**Point defects in crystals that contain cobalt and their change in volume per atom and distance to the site's neighbours**

Calculations with PBE, carried out in GPAW 26.7.0, yielded the change in volume per atom and distance to the site's neighbours of the 12 point defects in crystals that contain cobalt shown in the table.

| crystal | crystal structure | defect | change in volume (%) | mean distance to neighbours (Å) |
|---|---|---|---|---|
| Hf4Co7Ge6 | Im-3m | 25% Nb | −1.12 | 2.77 |
| CoNi4Si10 | Immm | 10% In | 4.95 | 2.69 |
| Al2CoNi | P4/mmm | 25% Au | 4.61 | 2.65 |
| Co2NiCu3 | P-3m1 | 25% Pd | 4.03 | 2.63 |
| GaCo | CsCl type | Ru-doped, cell of 32 atoms | 0.97 | 2.53 |
| Li2CoCl4 | Cmmm | Cu-doped, cell of 28 atoms | −0.05 | 2.50 |
| Co4NiSi10 | C2/m | 25% Pt | 5.24 | 2.50 |
| TiCoSi | P-62m | 16.7% Ge | 1.11 | 2.50 |
| CoSi2 | fluorite | 12.5% Pd | 2.68 | 2.47 |
| CoP3 | Im-3 | 8.33% Te | 5.27 | 2.47 |
| CoF2 | P4_2/mnm | Al-doped, cell of 24 atoms | −0.85 | 1.86 |
| Co3O4 | Fd-3m | Al-doped, cell of 28 atoms | −0.49 | 1.83 |

- The distance to the site's neighbours ranges from 1.83 Å for Al-doped Co3O4 to 2.77 Å for Hf4Co7Ge6 with 25% Nb.
- No consistent connection is found here between distance to the site's neighbours and change in volume per atom.
- Nearly equal distance to the site's neighbours (2.50 Å for Cu-doped Li2CoCl4, 2.47 Å for CoSi2 with 12.5% Pd) does not imply similar change in volume per atom here, as the values of −0.05 % and 2.68 % show.